## A table of distance to the site's neighbours, maximum gap near the Fermi level and change in volume per atom for point defects in crystals that contain selenium

Here we look at 14 point defects in crystals that contain selenium. For each one, the table gives the distance to the site's neighbours, maximum gap near the Fermi level and change in volume per atom, calculated with r2SCAN+D3(BJ) using the unnamed code.

| crystal | crystal structure | defect | mean distance to neighbours (Å) | max. gap near the Fermi level (eV) | change in volume (%) |
|---|---|---|---|---|---|
| InSe | R3m | C-doped, cell of 28 atoms | 2.1492 | 0.48 | -3.6 |
| Ga8Se5S3 | P3m1 | As-doped, cell of 48 atoms | 2.4010 | 0.90 | 0.0 |
| GaIn3TeSe3 | P3m1 | 8.33% Si | 2.4210 | 0.40 | -0.7 |
| Al8Se5S3 | P3m1 | Zn-doped, cell of 48 atoms | 2.4398 | 0.93 | -0.7 |
| W2SeS3 | P-3m1 | 4.17% As | 2.5257 | 0.50 | 0.0 |
| SiSe2 | Ibam | In-doped, cell of 48 atoms | 2.5778 | 2.06 | 0.8 |
| MoSe2 | P6_3/mmc | Te-doped, cell of 24 atoms | 2.6961 | 0.96 | 1.8 |
| WSeS | C2/m | Te-doped, cell of 24 atoms | 2.7059 | 1.09 | 1.9 |
| Bi3Sb3Te5Se4 | P1 | P-doped, cell of 30 atoms | 2.7071 | 0.42 | -1.7 |
| SnSe2 | CdI2 type | Zr-doped, cell of 27 atoms | 2.7159 | 0.73 | 0.4 |
| BiSbTeSe2 | R3m | As-doped, cell of 35 atoms | 2.7182 | 0.42 | -1.6 |
| Se | P3_221 | 11.1% Bi | 2.7567 | 0.54 | 0.2 |
| AlCuSeS | Cm | Br-doped, −2.25% biaxial strain in the (11-20) plane, cell of 36 atoms | 2.8579 | 0.87 | 0.1 |
| Bi2Se3 | R-3m | Ca-doped, cell of 35 atoms | 2.9518 | 0.89 | -1.1 |

Among these crystals, the maximum gap near the Fermi level is largest for In-doped SiSe2, where it reaches 2.06 eV. It is smallest for GaIn3TeSe3 with 8.33% Si, at 0.40 eV. The change in volume per atom and the maximum gap near the Fermi level tend to go together here. In most cases, a crystal whose change in volume per atom is larger also has a maximum gap near the Fermi level that is larger, although there can be exceptions. One exception is given by Se with 11.1% Bi and Zn-doped Al8Se5S3, with values of change in volume per atom of 0.2 % and -0.7 % and values of maximum gap near the Fermi level of 0.54 eV and 0.93 eV. Here the crystal with the larger change in volume per atom, Se with 11.1% Bi, has the smaller maximum gap near the Fermi level. Likewise, W2SeS3 with 4.17% As and Ca-doped Bi2Se3 do not fit the tendency. The change in volume per atom of W2SeS3 with 4.17% As (0.0 %) is larger than that of Ca-doped Bi2Se3 (-1.1 %), while the maximum gap near the Fermi level of W2SeS3 with 4.17% As (0.50 eV) is smaller than the maximum gap near the Fermi level of Ca-doped Bi2Se3 (0.89 eV). If we pick out the 3 crystals that contain tellurium, their mean maximum gap near the Fermi level comes to 0.41 eV. The others have a mean maximum gap near the Fermi level of 0.90 eV.